## Table of net spin moment per atom and Drude plasma energy for crystals of two elements

I calculated the net spin moment per atom and Drude plasma energy of 6 crystals of two elements with PBEsol, using Quantum ESPRESSO, and put the results in the table below.

```
crystal,structure,net moment per atom (μB),Drude plasma energy (eV)
NiCu3,R-3m,0.050,6.409
BeCo,CsCl type,0.190,7.176
CoAu,P4/mmm,0.880,6.584
Fe2Ni,antifluorite,2.158,5.487
Ni3Pd,P4/mmm,0.546,6.328
FePd,WC type,1.588,6.076
```

As a rough trend, the entries with a higher Drude plasma energy have a smaller net spin moment per atom. It doesn't hold for every pair. For BeCo I get a Drude plasma energy of 7.176 eV and a net spin moment per atom of 0.190 μB, for NiCu3 a Drude plasma energy of 6.409 eV and a net spin moment per atom of 0.050 μB, so BeCo has the higher Drude plasma energy but its net spin moment per atom is larger.